### Crystals that contain aluminium: elastic constant C13 and elastic constant C44

The table below gives the elastic constant C13 and elastic constant C44 of 15 crystals that contain aluminium, which I calculated with PBE in CP2K 2026.2. Unlike the other columns, the mean atomic mass is fixed by the formula.

| crystal | structure | C13 (GPa) | mean atomic mass (u) | C44 (GPa) |
|---|---|---|---|---|
| Al4AsPS3 | P-6m2 | 38.42 | 34.44 | 2.16 |
| Al2Fe | I4/mmm | 105.23 | 36.60 | 166.92 |
| TiAl | P4/mmm | 84.29 | 37.42 | 110.67 |
| AlB2N3 | I-4m2 | 153.88 | 15.10 | 243.80 |
| LiAlS2 | P3m1 | 17.97 | 24.51 | 12.55 |
| TiAlCoAg | P4mm | 108.13 | 60.41 | 73.29 |
| AlGaIn2O6 | R3 | 104.53 | 42.23 | 67.36 |
| Al2AsP | P3m1 | 34.36 | 39.96 | 35.53 |
| VAl | P4/mmm | 96.16 | 38.96 | 120.28 |
| ScAlO3 | R3m | 137.88 | 23.99 | 123.95 |
| AlIn2N3 | P-3m1 | 81.08 | 49.77 | 100.14 |
| AlB2P3 | I-4m2 | 69.12 | 23.59 | 104.26 |
| YAlN2 | P4/mmm | 99.50 | 35.98 | 146.84 |
| AlBSb2 | R3m | 28.77 | 70.33 | 37.71 |
| AlB2AsP2 | P3m1 | 42.39 | 30.91 | 74.82 |

The elastic constant C44 is highest for AlB2N3 and lowest for Al4AsPS3. As a rule, a higher elastic constant C44 goes with a higher elastic constant C13 in this table, with some exceptions. TiAl goes against this. Its elastic constant C44 is higher than that of TiAlCoAg (110.67 GPa against 73.29 GPa), yet its elastic constant C13 is lower (84.29 GPa against 108.13 GPa). There is a further exception in my results. For AlB2P3 I obtain an elastic constant C44 of 104.26 GPa and an elastic constant C13 of 69.12 GPa, whereas for AlGaIn2O6 the values are 67.36 GPa and 104.53 GPa. So AlB2P3 has the higher elastic constant C44, yet its elastic constant C13 is lower than that of AlGaIn2O6. Taking only the 3 crystals that contain nitrogen, the mean elastic constant C44 is 163.59 GPa, compared with 77.46 GPa for all other entries.